### Sheets that contain sulfur: electron affinity, ionisation energy and band gap

None of the values in this table are measured. The electron affinity, ionisation energy and band gap of these 14 sheets that contain sulfur come from r2SCAN+rVV10 calculations carried out in VASP 6.6.1. The structures used here had already been relaxed with another method, PBE+D3(BJ).

```
crystal                      form  electron affinity (eV)  ionisation energy (eV)  band gap (eV)
WS2                  single layer                     3.8                    5.89           2.06
ZrHfS4                   2 layers                     5.3                    6.67           1.35
SiSn3S8                  2 layers                     5.4                    6.86           1.50
Hf3TeS5              single layer                     5.0                    5.14           0.17
InS        turned 180°, S over In                     4.5                    6.40           1.85
Pt2Se3S              single layer                     4.7                    5.02           0.36
CuH2SO5                  2 layers                     6.2                    7.63           1.39
Hf2SeS3              single layer                     5.1                    6.27           1.16
ZrSnSe2S2                2 layers                     6.4                    6.41           0.00
MoS2                 single layer                     4.2                    6.14           1.90
Sb2S2IBr                 2 layers                     3.9                    5.88           1.93
TiSn2S6              single layer                     5.8                    6.71           0.88
HfS2                     5 layers                     5.2                    6.55           1.31
NiPS3                    2 layers                     4.9                    5.64           0.69
```

On the whole, ionisation energy and electron affinity move in the same direction here. Crystals with a higher ionisation energy mostly show a larger electron affinity. A counterexample is WS2, which has a higher ionisation energy than Pt2Se3S (5.89 eV against 5.02 eV) and still an electron affinity that is smaller (3.8 eV against 4.7 eV). With 6.40 eV and 6.41 eV, InS and ZrSnSe2S2 are almost equal in ionisation energy, yet the electron affinity is 4.5 eV for InS and 6.4 eV for ZrSnSe2S2. The highest ionisation energy in the table belongs to CuH2SO5, at 7.63 eV, and the lowest to Pt2Se3S, at 5.02 eV.